Band gap and volume per atom across crystals of space group Imm2

Table entries give the band gap and volume per atom for 18 crystals of space group Imm2. These values come from LDA calculations carried out in Quantum ESPRESSO. The column of mean atomic masses is derived from the formula, not from the calculations. The band gaps obtained with LDA usually fall below the measured ones.

```
crystal      band gap (eV)  volume per atom (Å³)  mean atomic mass (u)
Al2InAs3             1.050                  23.9                  65.6
Hf4W3                0.000                  18.1                 180.8
In3As2P              0.000                  26.5                  87.5
Si5Ge2C3             0.000                  14.2                  32.2
YScGaN3              0.827                  11.5                  40.9
Hf4Nb3               0.000                  19.2                 141.8
YScInN3              1.088                  12.4                  48.5
ZnCd2Te2S            0.471                  27.8                  96.2
Al2InSb3             0.856                  30.0                  89.0
Cr3MoN2              0.000                   9.9                  46.7
Ti3Al6CuPt2          0.000                  14.4                  63.3
HfTiV2O8             0.000                  10.3                  38.0
Zr3MoN2              0.000                  14.6                  66.3
B3Sb2As              0.664                  16.0                  58.5
Al3Sb2As             0.950                  26.3                  66.6
Hf3VN4               0.000                  10.4                  80.3
P3N5                 2.584                   9.1                  20.4
Al2InP3              1.381                  21.4                  43.6
```

Where the volume per atom is larger, the mean atomic mass is mostly higher too. Al2InP3 and Hf3VN4 run against this tendency. Al2InP3 has the larger volume per atom (21.4 Å³ against 10.4 Å³), yet its mean atomic mass is lower (43.6 u against 80.3 u). In3As2P and Hf4W3 likewise do not follow the tendency. With 26.5 Å³, In3As2P has a larger volume per atom than Hf4W3, which reaches 18.1 Å³. The mean atomic mass of In3As2P is nonetheless lower, at 87.5 u against 180.8 u. In the sequence Al2InP3 21.4 Å³, Al2InAs3 23.9 Å³, Al2InSb3 30.0 Å³, each replacement down the group raises the volume per atom. The mean volume per atom is 11.3 Å³ for the 6 crystals that contain nitrogen. It is 20.7 Å³ for all other crystals in the table.